Calculations with PBEsol, carried out in VASP, yielded the volume per atom, density and formation energy of the 10 crystals that contain tantalum shown in the table.

```json
[
  {"crystal": "TaBe12", "structure": "I4/mmm", "volume per atom (Å³)": 8.53, "density (g/cm³)": 4.329, "formation energy (eV/atom)": -0.14},
  {"crystal": "Ta5CN4", "structure": "R-3m", "volume per atom (Å³)": 10.62, "density (g/cm³)": 15.209, "formation energy (eV/atom)": -1.00},
  {"crystal": "HfTa3N4", "structure": "C2/m", "volume per atom (Å³)": 10.88, "density (g/cm³)": 14.836, "formation energy (eV/atom)": -1.24},
  {"crystal": "Ta2NbWO8", "structure": "P-1", "volume per atom (Å³)": 11.51, "density (g/cm³)": 9.215, "formation energy (eV/atom)": -2.49},
  {"crystal": "ZrTaC2", "structure": "Fd-3m", "volume per atom (Å³)": 11.76, "density (g/cm³)": 10.452, "formation energy (eV/atom)": -0.85},
  {"crystal": "TaNbAl4Ni2", "structure": "Cm", "volume per atom (Å³)": 14.41, "density (g/cm³)": 7.189, "formation energy (eV/atom)": -0.24},
  {"crystal": "Hf5TaC4", "structure": "P-3m1", "volume per atom (Å³)": 14.50, "density (g/cm³)": 12.844, "formation energy (eV/atom)": -0.74},
  {"crystal": "Ta5W", "structure": "P2/m", "volume per atom (Å³)": 17.28, "density (g/cm³)": 17.436, "formation energy (eV/atom)": -0.02},
  {"crystal": "Ta3Nb3Pb2", "structure": "R32", "volume per atom (Å³)": 18.69, "density (g/cm³)": 13.726, "formation energy (eV/atom)": 0.15},
  {"crystal": "TaGe2Pb", "structure": "P-4m2", "volume per atom (Å³)": 28.32, "density (g/cm³)": 7.820, "formation energy (eV/atom)": 0.71}
]
```

In most cases, the volume per atom is larger where the formation energy is higher. The tendency is not followed by TaBe12 and Ta2NbWO8. Although the formation energy of TaBe12 is higher (-0.14 eV/atom against -2.49 eV/atom), its volume per atom is smaller than that of Ta2NbWO8 (8.53 Å³ against 11.51 Å³).